**Results for crystals that contain rubidium: band gaps**

Using GPAW and PBE, we obtained the band gaps of 10 crystals that contain rubidium, listed in the table that follows. The geometries used throughout were relaxed beforehand with r2SCAN, a different method from the one used for the properties. The mean atomic mass in the table is not a calculated quantity. It follows directly from the chemical formula.

```
crystal      structure  band gap (eV)  mean atomic mass (u)
Rb2SnI4BrCl       I4mm          0.492                   101
RbInTe2         I4/mcm          1.160                   114
RbCuAgBr4        I-4m2          0.000                    82
Rb3TaO8          I-42m          3.225                    47
CsRbZrF6         P-3m1          6.959                    47
RbCuAgBr4       P4/nmm          0.000                    82
Rb2TiCl6         Fm-3m          2.147                    48
RbO               Immm          1.887                    51
RbCuAgBr4     P4_2/mmc          0.000                    82
Rb2LiVS4          Fddd          1.584                    45
```

Crystals with a larger band gap mostly show a lower mean atomic mass, although not every pair need follow this. One exception is given by RbInTe2 and RbCuAgBr4 (I-4m2): the band gap is larger for RbInTe2 (1.160 eV) than for RbCuAgBr4 (I-4m2) (0.000 eV), while the mean atomic mass is higher for RbInTe2 (114 u) than for RbCuAgBr4 (I-4m2) (82 u). Of the crystals listed, 4 contain bromine. Their band gap averages 0.123 eV, against 2.827 eV for the remaining ones.